The maximum gap near the Fermi level, change in volume per atom and distance to the site's neighbours of 8 point defects in crystals that contain indium in this table come from PBE calculations in the unnamed code.

| crystal | crystal structure | defect | max. gap near the Fermi level (eV) | change in volume (%) | mean distance to neighbours (Å) |
|---|---|---|---|---|---|
| AlGa2InO6 | Cm | Si-doped, cell of 30 atoms | 2.0 | 0.53 | 1.665 |
| AlInO3 | P6_3/mmc | Mg-doped, cell of 30 atoms | 2.1 | 2.06 | 2.061 |
| In2O3 | Pbca | Zn-doped, cell of 40 atoms | 0.7 | -1.02 | 2.147 |
| YSc2In2N5 | R3m | Ti-doped, cell of 40 atoms | 1.0 | -1.86 | 2.237 |
| YInO3 | R32 | N-doped, cell of 30 atoms | 1.3 | 0.86 | 2.298 |
| InP | wurtzite | Ge-doped, cell of 36 atoms | 0.2 | -0.37 | 2.451 |
| Ga3InS6 | R3 | Ge-doped, cell of 40 atoms | 0.3 | -0.43 | 2.558 |
| Al2In5AsP6 | Imm2 | 10% Sn | 0.5 | 1.03 | 2.609 |

Distance to the site's neighbours ranges from 1.665 Å for Si-doped AlGa2InO6 to 2.609 Å for Al2In5AsP6 with 10% Sn. The distance to the site's neighbours and the maximum gap near the Fermi level tend to move in opposite directions: a larger distance to the site's neighbours mostly comes with a smaller maximum gap near the Fermi level. Compare N-doped YInO3 and Zn-doped In2O3: the distance to the site's neighbours is larger for N-doped YInO3 (2.298 Å, against 2.147 Å), but the maximum gap near the Fermi level is larger (1.3 eV, against 0.7 eV).